This table collects calculated density of states near the Fermi level and Fermi velocity for 10 crystals of three elements. The method throughout is r2SCAN+rVV10, and the program is VASP 6.6.1. All structures were first relaxed with r2SCAN. Only then were the listed properties calculated, with a different method. Unlike the other columns, the mean atomic mass was not calculated but simply taken from the formula.

| crystal | structure | DOS within 0.2 eV of the Fermi level (states/eV per atom) | mean atomic mass (u) | mean Fermi velocity (×10⁵ m/s) |
|---|---|---|---|---|
| InAgBi | Imm2 | 0.41 | 144 | 9.883 |
| ZrAlCu2 | Heusler | 0.30 | 61 | 7.600 |
| Al2PtRh | P4/mmm | 0.38 | 88 | 6.095 |
| MgGaNi2 | Heusler | 0.59 | 53 | 5.399 |
| Al2CoRh | P4/mmm | 0.25 | 54 | 4.991 |
| ZrTaGe2 | P4/mmm | 0.50 | 104 | 4.902 |
| VWN2 | Imm2 | 0.51 | 66 | 3.975 |
| TiVB2 | Amm2 | 0.45 | 30 | 3.827 |
| Ti2SiGe | Immm | 0.56 | 49 | 3.675 |
| Cd2NF | P-3m1 | 0.18 | 64 | 2.087 |

Of the crystals listed, MgGaNi2 has the highest density of states near the Fermi level, at 0.59 states/eV per atom, and Cd2NF has the lowest density of states near the Fermi level, at 0.18 states/eV per atom. Knowing the density of states near the Fermi level of a crystal here tells one little about its mean atomic mass. Averaged over the 3 crystals that contain aluminium, the density of states near the Fermi level is 0.31 states/eV per atom, compared with 0.46 states/eV per atom for the rest.